Mean nearest-neighbour distance and surface energy computed for films that contain titanium

I calculated the mean nearest-neighbour distance and surface energy of 11 films that contain titanium with LDA, using VASP, and the values are collected in the table below.

```
crystal          crystal structure    film  mean nearest-neighbour distance (Å)  surface energy (J/m²)
HfTi2N2O(110)                 I4mm   4.3 Å                                 2.08                   1.52
TiAu4(110)                    I4/m   4.5 Å                                 2.69                   1.55
TiO2(110)                 I4_1/amd   6.6 Å                                 1.83                   1.63
Ti3Pb(0001)               P6_3/mmc   9.4 Å                                 2.75                   1.64
HfTiN2(110)                 P4/mmm   6.5 Å                                 2.11                   1.76
Ti2NbN3(001)                I4/mmm  12.8 Å                                 2.06                   1.82
TiAl2(001)                I4_1/amd  12.0 Å                                 2.69                   1.83
TiSi2(010)                    Fddd  10.2 Å                                 2.49                   2.28
Ti2Ni2SiGe(100)             Pmn2_1   3.6 Å                                 2.31                   2.38
TiSi(001)                     Pnma  12.3 Å                                 2.44                   2.85
TiVCo2Si2(010)              P2_1/m   7.2 Å                                 2.28                   3.21
```

Of all the crystals here, TiVCo2Si2(010) has the highest surface energy, 3.21 J/m², and HfTi2N2O(110) the lowest surface energy, 1.52 J/m². There is no pattern I can make out linking mean nearest-neighbour distance to surface energy for these crystals.